## Formation energy, lattice parameter a and extinction coefficient at 193 nm in a set of crystals of space group Cm

Here we have calculated the formation energy, lattice parameter a and extinction coefficient at 193 nm for 7 crystals of space group Cm, using PBEsol as the method and VASP 6.6.1 as the program, and collected the results in a table.

| crystal | formation energy (eV/atom) | a (Å) | extinction coefficient at 193 nm |
|---|---|---|---|
| BaSrBi2O6 | -1.9264 | 10.4658 | 1.297 |
| YScC3N6 | -0.8051 | 13.7503 | 1.409 |
| LuScC3N6 | -0.7881 | 13.6573 | 1.385 |
| ScInC3N6 | -0.3142 | 13.5920 | 1.327 |
| Ag2HgSnSe2S2 | -0.2179 | 11.8936 | 1.812 |
| Ag4TeSe3S2 | -0.0411 | 12.1271 | 1.653 |
| Ag4TeSeS4 | -0.0309 | 11.9375 | 1.698 |

As a rule of thumb for this table, a higher extinction coefficient at 193 nm mostly comes with a higher formation energy, even if not every pair of crystals follows it. Not every pair follows the trend, however. YScC3N6 has a higher extinction coefficient at 193 nm than ScInC3N6, with 1.409 compared with 1.327, but its formation energy of -0.8051 eV/atom is lower than the -0.3142 eV/atom of ScInC3N6. The mean extinction coefficient at 193 nm is 1.721 for the 3 crystals that contain sulfur and 1.355 for the crystals that remain. Of all the crystals listed, Ag2HgSnSe2S2 has the highest extinction coefficient at 193 nm (1.812) and BaSrBi2O6 the lowest (1.297).